For 11 crystals of space group P-6m2 that contain selenium, the net spin moments per atom given here were computed with LDA, using SIESTA. Atomic positions and cells were taken from a prior relaxation with PBE+D3(BJ). The column of mean atomic masses is derived from the formulas and is independent of the calculations.

| crystal | net moment per atom (μB) | mean atomic mass (u) |
|---|---|---|
| VSeS | 0.176 | 53.99 |
| VMoSe2S2 | 0.086 | 61.49 |
| VAsSe4 | 0.136 | 73.62 |
| ReMo3Se4S4 | 0.024 | 76.52 |
| VReSe2S2 | 0.053 | 76.54 |
| NbVSe4 | 0.137 | 76.62 |
| VWMo2Se8 | 0.039 | 88.20 |
| TiReSe4 | 0.013 | 91.66 |
| YVTe2Se2 | 0.000 | 92.17 |
| ReW3Se4S4 | 0.023 | 98.49 |
| ReW3Se8 | 0.000 | 114.12 |

The crystals VReSe2S2 and NbVSe4 have nearly the same mean atomic mass, 76.54 u and 76.62 u, but their net spin moment per atom differs clearly, at 0.053 μB and 0.137 μB. As a rule, though with exceptions, a crystal whose mean atomic mass is higher has a smaller net spin moment per atom. Compare NbVSe4 with VMoSe2S2. The former has the higher mean atomic mass, 76.62 u against 61.49 u, but its net spin moment per atom is larger, 0.137 μB against 0.086 μB. Taking only the 7 crystals that contain vanadium, the net spin moment per atom averages 0.090 μB, whereas the others average 0.015 μB.